# Calculated density, band gap and mean nearest-neighbour distance of crystals that contain selenium

What follows is a table of 11 crystals that contain selenium together with their density, band gap and mean nearest-neighbour distance. The values are not measured but calculated, using rVV10 as implemented in Quantum ESPRESSO. The mean atomic mass is listed alongside the calculated values, although it follows simply from the composition given by the formula.

```
crystal      structure  density (g/cm³)  band gap (eV)  mean atomic mass (u)  mean nearest-neighbour distance (Å)
Zn2SeS            P3m1              4.6           1.20                    60                               2.3913
Al4TeSeS2         P3m1              3.1           0.70                    47                               2.4720
GaAsP2Se6           R3              4.3           0.51                    68                               2.3901
ScGeSnSbSe5       P3m1              5.3           0.50                    84                               2.8175
PdSe2             Pbca              6.9           0.00                    88                               2.5214
PbSe         NiAs type              7.9           0.00                   143                               3.1203
HfSe2         P6_3/mmc              7.3           0.00                   112                               2.7254
Ge2SeS3           P3m1              4.2           0.00                    53                               2.4817
InSe         rock salt              6.1           0.00                    97                               2.9779
Sn2TeSeS2         P3m1              5.2           0.00                    85                               2.7686
Zn2SiGeSe6          R3              5.1           0.00                    71                               2.4548
```

The mean nearest-neighbour distances range from 2.3901 Å for GaAsP2Se6 up to 3.1203 Å for PbSe. Comparing the mean atomic mass with the mean nearest-neighbour distance, one finds that the two mostly rise together, a higher mean atomic mass going with a larger mean nearest-neighbour distance in most of the table. The tendency does not hold everywhere. Compared with Al4TeSeS2, GaAsP2Se6 has the higher mean atomic mass (68 u against 47 u) but a mean nearest-neighbour distance that is smaller, 2.3901 Å against 2.4720 Å.